The table holds calculated densities of states at the Fermi level of 7 crystals that contain tellurium. Method: LDA. Program: GPAW 26.7.0. The crystal structures were relaxed beforehand with rev-vdW-DF2, a different method. The mean atomic mass follows directly from the formula. It was not calculated.

| crystal | DOS at the Fermi level (states/eV per atom) | mean atomic mass (u) |
|---|---|---|
| GeSnTe2 (Pmn2_1) | 0.0 | 111.63 |
| CdGeTe2 (I4/mcm) | 0.4 | 110.06 |
| CoTe2 (CdI2 type) | 0.5 | 104.71 |
| CoTe2 (Pnnm) | 1.0 | 104.71 |
| CoTe2 (P6_3/mmc) | 0.7 | 104.71 |
| VTe2 (P6_3/mmc) | 0.5 | 102.05 |
| VTeSe (P-3m1) | 0.3 | 85.84 |

CoTe2 (Pnnm) has the highest density of states at the Fermi level in the table, 1.0 states/eV per atom. The lowest density of states at the Fermi level belongs to GeSnTe2, with 0.0 states/eV per atom. Here the density of states at the Fermi level says little about the mean atomic mass. No clear trend is seen. For the 3 crystals that contain cobalt, the density of states at the Fermi level averages 0.7 states/eV per atom. For the remaining crystals it averages 0.3 states/eV per atom.